Sulfur-doped crystals that contain phosphorus, with substitution energy and change in volume per atom

Here are 18 sulfur-doped crystals that contain phosphorus. The substitution energy and change in volume per atom in each row come from SevenNet-l3i5 calculations run in SevenNet 0.13.0.

<table>
<tr><th>crystal</th><th>crystal structure</th><th>defect</th><th>substitution energy (eV)</th><th>change in volume (%)</th></tr>
<tr><td>BaCd2P2</td><td>P-3m1</td><td>S-doped, cell of 30 atoms</td><td>-0.98</td><td>0.1</td></tr>
<tr><td>YAlAsP</td><td>Pmm2</td><td>S-doped, cell of 32 atoms</td><td>-1.38</td><td>-0.5</td></tr>
<tr><td>Ga3As2P</td><td>Cm</td><td>S-doped, cell of 24 atoms</td><td>-0.32</td><td>-0.4</td></tr>
<tr><td>GaInAsP</td><td>R3m</td><td>S-doped, cell of 28 atoms</td><td>-0.58</td><td>0.2</td></tr>
<tr><td>Li3PO4</td><td>Pmn2_1</td><td>S-doped, cell of 32 atoms</td><td>3.76</td><td>5.1</td></tr>
<tr><td>LiFeP</td><td>P4/nmm</td><td>S-doped, cell of 24 atoms</td><td>-0.09</td><td>-0.6</td></tr>
<tr><td>Ga2InAsP2</td><td>P3m1</td><td>S-doped, cell of 24 atoms</td><td>-0.33</td><td>0.6</td></tr>
<tr><td>GaIn2P3</td><td>I-4m2</td><td>S-doped, cell of 30 atoms</td><td>-0.65</td><td>0.5</td></tr>
<tr><td>Li2Zn2AsP</td><td>R3m</td><td>S-doped, +1.2% biaxial strain in the (0001) plane, cell of 24 atoms</td><td>-0.65</td><td>0.4</td></tr>
<tr><td>ZrZnP</td><td>P-62m</td><td>S-doped, cell of 27 atoms</td><td>-0.01</td><td>0.5</td></tr>
<tr><td>AlP</td><td>zinc blende</td><td>S-doped, cell of 32 atoms</td><td>-0.59</td><td>0.2</td></tr>
<tr><td>CsBa2PI2</td><td>P-6m2</td><td>S-doped, cell of 24 atoms</td><td>0.74</td><td>-3.2</td></tr>
<tr><td>Na9Sb2P</td><td>Immm</td><td>S-doped, cell of 24 atoms</td><td>-1.12</td><td>-1.5</td></tr>
<tr><td>TaWMoP3</td><td>P3m1</td><td>S-doped, cell of 24 atoms</td><td>0.57</td><td>-0.5</td></tr>
<tr><td>WP2</td><td>Cmc2_1</td><td>S-doped, cell of 36 atoms</td><td>0.17</td><td>0.1</td></tr>
<tr><td>Ga3In3As2P4</td><td>P3m1</td><td>S-doped, cell of 36 atoms</td><td>-0.71</td><td>-0.4</td></tr>
<tr><td>Al2AsP</td><td>R3m</td><td>S-doped, cell of 28 atoms</td><td>-0.27</td><td>0.2</td></tr>
<tr><td>Ga5BP6</td><td>P3m1</td><td>S-doped, cell of 36 atoms</td><td>-0.31</td><td>0.2</td></tr>
</table>

In this table the substitution energy and the change in volume per atom show no clear relation. Of the crystals here, 3 contain lithium. The substitution energy averages 1.01 eV among them and -0.38 eV among the rest. The substitution energy ranges from -1.38 eV for S-doped YAlAsP up to 3.76 eV for S-doped Li3PO4. The defects are neutral, and their energies are for atoms exchanged with the pure elements.